Band gap and ionisation energy calculated for films that contain arsenic

For 14 films that contain arsenic, the band gap and ionisation energy were obtained from r2SCAN calculations in VASP and are collected in the following table. Prior to these calculations, all structures were relaxed at the PBE level.

```
crystal             crystal structure    film  band gap (eV)  ionisation energy (eV)
In5Sb4As(100)                   I-4m2   4.7 Å            1.0                   5.035
Ga3Sb2As(100)                    Imm2   8.6 Å            0.9                   4.904
GaIn5As6(010)                      Cm  19.4 Å            0.5                   5.045
AlGa2As3(11-20)                  P3m1   6.1 Å            0.6                   5.382
In2AsP(11-20)                     R3m   4.3 Å            2.0                   5.489
AlAs(110)                 zinc blende   4.1 Å            2.3                   5.912
In5As2P3(11-20)                   R3m   4.3 Å            2.0                   5.510
In5As4P(100)                    I-4m2   4.3 Å            1.8                   5.369
In5As3P2(11-20)                   R3m   6.5 Å            0.8                   5.254
InAs(110)                 zinc blende  13.1 Å            0.8                   5.111
AlInAsP(11-20)                    R3m  10.3 Å            1.2                   5.413
Al2Ga2InAs5(11-20)                R3m   6.2 Å            0.6                   5.380
AlGa4As5(11-20)                   R3m   4.1 Å            1.9                   5.563
AlIn4As4P(11-20)                  R3m   8.6 Å            1.4                   5.327
```

Crystals with a larger band gap tend to have a higher ionisation energy as well. This tendency does not hold for In5Sb4As(100) and AlGa2As3(11-20). Although In5Sb4As(100) has the larger band gap of the two (1.0 eV against 0.6 eV), its ionisation energy, 5.035 eV, is lower than that of AlGa2As3(11-20), 5.382 eV.

The highest ionisation energy in the table is found for AlAs(110) (5.912 eV), and the lowest for Ga3Sb2As(100) (4.904 eV). When the crystals are grouped, the 6 that contain aluminium show a mean ionisation energy of 5.496 eV, while the remainder show 5.215 eV.